Band gaps of crystals that contain germanium

Using VASP and G0W0@r2SCAN, the band gaps were calculated for 8 crystals that contain germanium, as listed in the table below. The structures used here come from an earlier relaxation with r2SCAN+rVV10. The mean atomic mass needs no calculation, since the formula alone fixes it.

| crystal | structure | band gap (eV) | mean atomic mass (u) |
|---|---|---|---|
| GeBi2Se4 | R3m | 0.44 | 115 |
| Ge2TeSe | Pmn2_1 | 0.80 | 88 |
| GeSe | Pnma | 1.35 | 76 |
| GeBiSbTe4 | Pm | 0.45 | 131 |
| Ge4Te3Se | Pmc2_1 | 0.49 | 94 |
| Ge2Bi2Se5 | P-3m1 | 0.61 | 106 |
| Sc2Ge2O5 | P-3m1 | 1.56 | 35 |
| In2Ge2O5 | P-3m1 | 0.73 | 51 |

A larger band gap tends to come with a lower mean atomic mass in this table. It does not hold for Ge2TeSe and In2Ge2O5. Here the crystal with the larger band gap, Ge2TeSe (0.80 eV against 0.73 eV), is also the one whose mean atomic mass is higher (88 u against 51 u). Looking at the band gap, GeBi2Se4 is at the low end of the table with 0.44 eV and Sc2Ge2O5 at the high end with 1.56 eV.